**Point defects in crystals that contain gallium: maximum gap near the Fermi level, maximum shift of a host atom and maximum atomic spin moment**

Calculations with PBEsol in VASP 6.6.1 supply the maximum gap near the Fermi level, maximum shift of a host atom and maximum atomic spin moment of the 7 point defects in crystals that contain gallium shown below.

| crystal | crystal structure | defect | max. gap near the Fermi level (eV) | max. shift of a host atom (Å) | max. spin moment of an atom (μB) |
|---|---|---|---|---|---|
| MgAlGaO4 | R3m | Mg-on-Al antisite, cell of 28 atoms | 3.0 | 0.2 | 0.103 |
| Ga2O3 | R-3c | Ga vacancy, cell of 39 atoms | 2.6 | 0.3 | 0.375 |
| AlGaB2N4 | Amm2 | N vacancy (next to 2 B), cell of 31 atoms | 1.9 | 0.3 | 0.140 |
| AlGaO3 | R32 | Ga vacancy, cell of 39 atoms | 3.7 | 0.3 | 0.380 |
| Ga2InP3 | I-4m2 | In vacancy, cell of 29 atoms | 0.9 | 0.4 | 0.082 |
| GaAl3N4 | Pm | N interstitial, cell of 33 atoms | 1.8 | 0.6 | 0.388 |
| Ga2AsP | P-4m2 | P interstitial, cell of 33 atoms | 0.5 | 1.1 | 0.126 |

- As a rule, the maximum shift of a host atom and the maximum gap near the Fermi level move in opposite directions in this table, although individual crystals may depart from this.
- An exception is found in the Ga vacancy in AlGaO3 and the Mg-on-Al antisite in MgAlGaO4. The maximum shift of a host atom of the Ga vacancy in AlGaO3 is larger (0.3 Å against 0.2 Å), but its maximum gap near the Fermi level, at 3.7 eV, is larger than that of the Mg-on-Al antisite in MgAlGaO4, at 3.0 eV.
- The maximum gap near the Fermi level ranges from 0.5 eV for the P interstitial in Ga2AsP to 3.7 eV for the Ga vacancy in AlGaO3.
- The 3 crystals that contain oxygen have a mean maximum gap near the Fermi level of 3.1 eV, while the remaining crystals have a mean of 1.3 eV.